## Crystals that contain aluminium and their calculated bulk modulus, static permittivity and volume per atom

The following table presents calculated values of the bulk modulus, static permittivity and volume per atom for 9 crystals that contain aluminium. The calculations were performed in VASP 6.6.1 with PBE+D3(BJ).

```
crystal    structure  bulk modulus (GPa)  static relative permittivity  volume per atom (Å³)
NbAlBr2N2         Pm                  56                          16.8                17.271
AlHO2         Pmn2_1                 168                          10.3                 7.081
YAlO3           P3m1                  95                          12.8                12.041
AlIO            Pmmn                  48                          11.9                19.046
AlAs        wurtzite                  73                          11.2                22.773
AlHO2           Pnma                 156                           8.7                 7.378
Al2SeS         P-6m2                  32                           8.3                22.885
AlGaCl6           C2                  21                           6.6                22.817
AlOF            Pmmn                  71                           6.2                10.138
```

On the whole, the bulk modulus is lower where the volume per atom is larger. Compared with NbAlBr2N2, AlAs has the larger volume per atom (22.773 Å³ against 17.271 Å³) and nevertheless the higher bulk modulus (73 GPa against 56 GPa), contrary to the tendency.